### Change in volume per atom and distance to the site's neighbours of nickel-doped crystals

Using UPET 0.3.1 at the PET-MAD-S 1.6 level, we obtained the change in volume per atom and distance to the site's neighbours of 10 nickel-doped crystals, as listed below.

```
crystal     crystal structure                      defect  change in volume (%)  mean distance to neighbours (Å)
LuAg                CsCl type  Ni-doped, cell of 32 atoms                  -1.1                           2.9360
SrTiO3       cubic perovskite  Ni-doped, cell of 40 atoms                  -1.2                           1.9183
In4CuAg                  I422  Ni-doped, cell of 24 atoms                  -0.8                           2.8146
LiCuOs2O6                 R32  Ni-doped, cell of 40 atoms                  -0.5                           1.9824
Cu3Pt              Cu3Au type  Ni-doped, cell of 32 atoms                  -1.3                           2.5495
Sr2ZrTiO6                I4/m  Ni-doped, cell of 40 atoms                  -1.2                           1.9199
MnCo2               CdI2 type  Ni-doped, cell of 27 atoms                  -0.2                           2.4410
ThPd2Si2               I4/mmm  Ni-doped, cell of 25 atoms                  -1.1                           2.3819
Li2InAg                 F-43m  Ni-doped, cell of 32 atoms                  -2.3                           2.6949
SrHfTiPbO6               Pmm2  Ni-doped, cell of 40 atoms                  -3.4                           1.9312
```

Within this set, the change in volume per atom shows no evident dependence on the distance to the site's neighbours. Although their distances to the site's neighbours are almost equal, 1.9199 Å for Ni-doped Sr2ZrTiO6 and 1.9312 Å for Ni-doped SrHfTiPbO6, the changes in volume per atom differ markedly: -1.2 % against -3.4 %. Of all entries, Ni-doped LuAg has the largest distance to the site's neighbours (2.9360 Å) and Ni-doped SrTiO3 the smallest (1.9183 Å). Separating the 4 crystals that contain oxygen from the rest gives mean distances to the site's neighbours of 1.9379 Å and 2.6363 Å, respectively.